The density, lattice parameter a, effective hole mass and effective electron mass shown for these 6 crystals of space group P312 come from SCAN+rVV10 calculations run in VASP. Whether each of these crystals can be made is not settled by such calculations. Some of them exist only on paper.

\begin{tabular}{lrrrr}
\hline
crystal & density (g/cm³) & a (Å) & hole mass (mₑ) & electron mass (mₑ) \\
\hline
GaWBiO6 & 8.2 & 5.158 & 0.6 & 0.71 \\
GaBiTeO6 & 7.3 & 5.164 & 0.6 & 0.49 \\
GaBiSeO6 & 7.0 & 5.016 & 0.6 & 0.75 \\
GaBiSO6 & 6.7 & 4.877 & 0.6 & 0.67 \\
SrMnTeO6 & 5.1 & 5.071 & 2.7 & 1.00 \\
SrMnSO6 & 4.3 & 4.750 & 2.2 & 1.30 \\
\hline
\end{tabular}

The highest density is found for GaWBiO6 and the lowest for SrMnSO6, with 8.2 g/cm³ and 4.3 g/cm³. A larger effective hole mass mostly goes with a lower density. One exception is SrMnTeO6. It has a larger effective hole mass than SrMnSO6, 2.7 mₑ against 2.2 mₑ, but a higher density, 5.1 g/cm³ against 4.3 g/cm³. With one element replaced by the next in its group, the density grows each time: GaBiSO6 6.7 g/cm³, GaBiSeO6 7.0 g/cm³, GaBiTeO6 7.3 g/cm³.